### Calculated work function and surface energy for films that contain cobalt

The work function and surface energy of 14 films that contain cobalt follow. They were calculated with Quantum ESPRESSO, using PBEsol.

<table>
<tr><th>crystal</th><th>crystal structure</th><th>film</th><th>work function (eV)</th><th>surface energy (J/m²)</th></tr>
<tr><td>Fe2Co(001)</td><td>Fmmm</td><td>17.8 Å</td><td>4.95</td><td>2.84</td></tr>
<tr><td>CoP(100)</td><td>Pnma</td><td>5.0 Å</td><td>5.25</td><td>2.46</td></tr>
<tr><td>TiCoO3(0001)</td><td>R-3</td><td>9.2 Å</td><td>4.78</td><td>0.90</td></tr>
<tr><td>CoNiB2(010)</td><td>Amm2</td><td>5.7 Å</td><td>5.03</td><td>3.17</td></tr>
<tr><td>Co2NiCu(100)</td><td>I4/mmm</td><td>5.1 Å</td><td>4.83</td><td>2.60</td></tr>
<tr><td>LiGaCo2O4(010)</td><td>C2/m</td><td>5.7 Å</td><td>4.41</td><td>0.83</td></tr>
<tr><td>MnCoGe(11-20)</td><td>P6_3/mmc</td><td>4.0 Å</td><td>4.67</td><td>1.87</td></tr>
<tr><td>CoIrGe2(100)</td><td>P2_1</td><td>4.7 Å</td><td>4.65</td><td>1.32</td></tr>
<tr><td>LiCo2AgO4(010)</td><td>C2/m</td><td>7.1 Å</td><td>4.27</td><td>1.54</td></tr>
<tr><td>AlCoCuW(110)</td><td>P4mm</td><td>5.9 Å</td><td>4.67</td><td>2.61</td></tr>
<tr><td>CoCuAg2(110)</td><td>P4mm</td><td>7.7 Å</td><td>4.49</td><td>1.38</td></tr>
<tr><td>Fe3Co(010)</td><td>Cmmm</td><td>4.0 Å</td><td>4.94</td><td>2.69</td></tr>
<tr><td>Al4Co3Ru(110)</td><td>P4/mmm</td><td>8.1 Å</td><td>4.91</td><td>2.47</td></tr>
<tr><td>CoRuSiGe(100)</td><td>P2_1</td><td>9.3 Å</td><td>4.54</td><td>1.85</td></tr>
</table>

The surface energy ranges from 0.83 J/m² for LiGaCo2O4(010) to 3.17 J/m² for CoNiB2(010). There is a positive tendency. Where the surface energy is higher, the work function is mostly larger too. Not every pair fits. For CoRuSiGe(100) the surface energy is 1.85 J/m² and the work function is 4.54 eV. For TiCoO3(0001) they are 0.90 J/m² and 4.78 eV. The work function of CoRuSiGe(100) is smaller, although its surface energy is higher. For the 3 crystals that contain oxygen, the surface energy averages 1.09 J/m². The remaining crystals average 2.30 J/m².